## Calculated maximum atomic spin moment and density of states near the Fermi level for point defects in crystals that contain cobalt

For 12 point defects in crystals that contain cobalt we calculated the maximum atomic spin moment and density of states near the Fermi level with PBE in SIESTA, and the results are gathered in the table below. The crystal structures used here had been relaxed beforehand with PBEsol.

| crystal | crystal structure | defect | max. spin moment of an atom (μB) | DOS within 0.4 eV of the Fermi level (states/eV per atom) |
|---|---|---|---|---|
| CoNiPt2 | Pmmm | 25% Al | 1.92 | 1.13 |
| Al3FeCo2Ni2 | I4mm | Ni vacancy, cell of 31 atoms | 2.75 | 0.56 |
| TaCo6Mo | P-6m2 | Ni-doped, cell of 24 atoms | 0.32 | 0.90 |
| Al3CoNiIr | P4mm | Ni vacancy, cell of 23 atoms | 0.43 | 0.38 |
| Al4Co2NiAg | Pmmm | 25% Au | 0.66 | 0.45 |
| Fe3Co3O8 | R-3m | V-doped, cell of 28 atoms | 3.53 | 0.73 |
| Al4CoNi3 | P4/mmm | 8.33% Pt, +1.5% biaxial strain in the (001) plane | 0.47 | 0.52 |
| HfCoNiSi2 | I-4m2 | Pd-doped, cell of 25 atoms | 0.42 | 0.59 |
| Fe3Co | Pmma | 25% Ni | 2.73 | 0.74 |
| Fe4CoNi2Pt | P4/mmm | Ga-doped, cell of 32 atoms | 2.63 | 0.82 |
| TaCo2 | R-3m | Ta vacancy, +1% biaxial strain in the (111) plane, cell of 23 atoms | 0.60 | 1.40 |
| CoCuPt2 | Pmmm | 25% Pd | 1.97 | 0.93 |

V-doped Fe3Co3O8 shows the largest maximum atomic spin moment in this set, 3.53 μB, and Ni-doped TaCo6Mo the smallest, 0.32 μB. Knowing the maximum atomic spin moment of a crystal here does not tell you much about its density of states near the Fermi level, since the two are not related in any obvious way. Taken as a group, the 4 crystals that contain iron have a mean maximum atomic spin moment of 2.91 μB, the others one of 0.85 μB.